Computed band gap and mean nearest-neighbour distance for single layers

The 10 single layers in the table below were treated with PBE in GPAW 26.7.0, and their calculated band gap and mean nearest-neighbour distance are listed.

| crystal | band gap (eV) | mean nearest-neighbour distance (Å) |
|---|---|---|
| Zr2Ti2Te7Se | 0.00 | 2.74 |
| In2GeTe2S2 | 0.00 | 2.75 |
| WMo3Te4S4 | 1.06 | 2.52 |
| Pt4Te5S3 | 0.66 | 2.53 |
| TiTe2 | 0.00 | 2.78 |
| Sc2GeTe2S2 | 0.00 | 2.68 |
| Hf2Sn2Te3Se4S | 0.00 | 2.71 |
| ReTeS | 0.00 | 2.51 |
| In2Sb2Te3Se3 | 0.36 | 2.83 |
| Pb4Te3Se | 1.15 | 2.96 |

Of the crystals considered, Pb4Te3Se has the largest mean nearest-neighbour distance, at 2.96 Å, whereas ReTeS, at 2.51 Å, has the smallest. No clear relationship between the band gap and the mean nearest-neighbour distance is apparent in this table.